# Table of mean nearest-neighbour distance, work function and surface energy: films with (11-20) faces

For 7 films with (11-20) faces, the table shows mean nearest-neighbour distance, work function and surface energy. These are results of PBE calculations run in VASP.

| crystal | crystal structure | film | mean nearest-neighbour distance (Å) | work function (eV) | surface energy (J/m²) |
|---|---|---|---|---|---|
| CoPtO2(11-20) | R-3m | 8.6 Å | 1.91 | 4.73 | 1.5 |
| ZrMoN2(11-20) | P-6m2 | 6.0 Å | 2.07 | 3.58 | 1.6 |
| CoRh(11-20) | WC type | 6.6 Å | 2.48 | 4.42 | 2.3 |
| Al2NiAg(11-20) | R3m | 8.6 Å | 2.53 | 4.21 | 1.1 |
| NiAuSn2(11-20) | P-3m1 | 8.3 Å | 2.62 | 4.49 | 0.9 |
| Ti(11-20) | hcp | 7.3 Å | 2.75 | 3.20 | 1.9 |
| Lu(11-20) | hcp | 8.8 Å | 3.34 | 3.10 | 1.1 |

The mean nearest-neighbour distance ranges from 1.91 Å for CoPtO2(11-20) to 3.34 Å for Lu(11-20). Crystals with a larger work function mostly have a smaller mean nearest-neighbour distance. NiAuSn2(11-20) goes against this. Its work function is larger than that of ZrMoN2(11-20) (4.49 eV against 3.58 eV), yet its mean nearest-neighbour distance is larger (2.62 Å against 2.07 Å).